The table lists the lattice parameter a and product of resistivity and mean free path of 16 crystals with the Heusler structure, calculated with r2SCAN in the unnamed plane-wave code.

```
crystal  a (Å)  resistivity × mean free path (×10⁻¹⁶ Ω m²)
AlGaCo2  5.665                                       17.52
Al2CoCu  5.777                                        7.89
Al2NiCu  5.809                                        9.84
AlCu2Pt  5.937                                        7.45
Al2CuRh  5.948                                        8.20
Al2NiAg  6.048                                       10.41
AlRu2W   6.091                                        9.05
TiTaCu2  6.147                                       10.64
ZrAlCu2  6.203                                       12.31
PtWGe2   6.224                                       15.56
MgScCu2  6.347                                        9.23
HfInCu2  6.349                                       12.49
Ta2RuW   6.379                                       23.27
Ta2IrW   6.399                                        9.74
ZrNbMo2  6.542                                        5.36
MgScAu2  6.650                                        9.30
```

The product of resistivity and mean free path does not follow the lattice parameter a in any evident way in this table. For HfInCu2, the lattice parameter a is 6.349 Å and the product of resistivity and mean free path is 12.49 ×10⁻¹⁶ Ω m². For Ta2RuW, these are 6.379 Å and 23.27 ×10⁻¹⁶ Ω m². The lattice parameter a is nearly the same, the product of resistivity and mean free path clearly is not.